### Point defects in crystals that contain zinc: maximum gap near the Fermi level, change in volume per atom and distance to the site's neighbours

The following table holds calculated maximum gap near the Fermi level, change in volume per atom and distance to the site's neighbours for 18 point defects in crystals that contain zinc. VASP 6.6.1 was used with PBEsol for all of them.

| crystal | crystal structure | defect | max. gap near the Fermi level (eV) | change in volume (%) | mean distance to neighbours (Å) |
|---|---|---|---|---|---|
| ZnCd2Te3 | I-4m2 | Ga-doped, cell of 30 atoms | 0.507 | 1.35 | 2.781 |
| ZnCd4Te5 | R3m | Sb-doped, cell of 30 atoms | 0.406 | −0.25 | 2.691 |
| Zn2TeSe | P3m1 | Cd-doped, cell of 36 atoms | 0.496 | 1.26 | 2.687 |
| ZnCd2Se3 | P3m1 | Mg-doped, cell of 36 atoms | 0.647 | 0.82 | 2.609 |
| Cu2ZnSnS4 | I-4 | Na-doped, cell of 32 atoms | 0.254 | 1.87 | 2.572 |
| ZnS | wurtzite | 12.5% Ga | 1.570 | 2.64 | 2.432 |
| Zn2BeHgTe4 | Pmm2 | As-doped, cell of 32 atoms | 0.866 | −1.79 | 2.414 |
| ZnAl2S4 | I-4 | 10% Ge | 1.749 | 1.04 | 2.403 |
| Zn6TeSeS4 | R3 | Al-doped, cell of 24 atoms | 1.271 | 1.53 | 2.386 |
| Mg3Zn2O5 | C2/m | Ag-doped, cell of 30 atoms | 1.360 | 2.12 | 2.259 |
| Zn2SiGeN4 | Pc | 6.25% S | 2.293 | 4.85 | 2.258 |
| MgZnCdO3 | Cm | 16.7% Ag | 0.363 | −0.60 | 2.179 |
| ZnSiO3 | R3m | In-doped, cell of 35 atoms | 1.875 | 2.67 | 2.173 |
| ZnO | rock salt | 12.5% H | 1.763 | 1.37 | 2.157 |
| Mg2ZnO3 | I4/mmm | 25% Li, +1.6% biaxial strain in the (001) plane | 2.911 | −1.88 | 2.141 |
| MgZnO2 | P2 | 25% Ga | 1.310 | 3.39 | 2.065 |
| Zn3MoN4 | Pmn2_1 | C-doped, cell of 32 atoms | 1.749 | 0.48 | 2.004 |
| LiNbZnO4 | P4_322 | W-doped, cell of 28 atoms | 2.710 | 0.13 | 1.962 |

The largest change in volume per atom in the table belongs to Zn2SiGeN4 with 6.25% S, at 4.85 %. The smallest belongs to Mg2ZnO3 with 25% Li, at −1.88 %. Sort the crystals by maximum gap near the Fermi level. The change in volume per atom then follows no clear trend.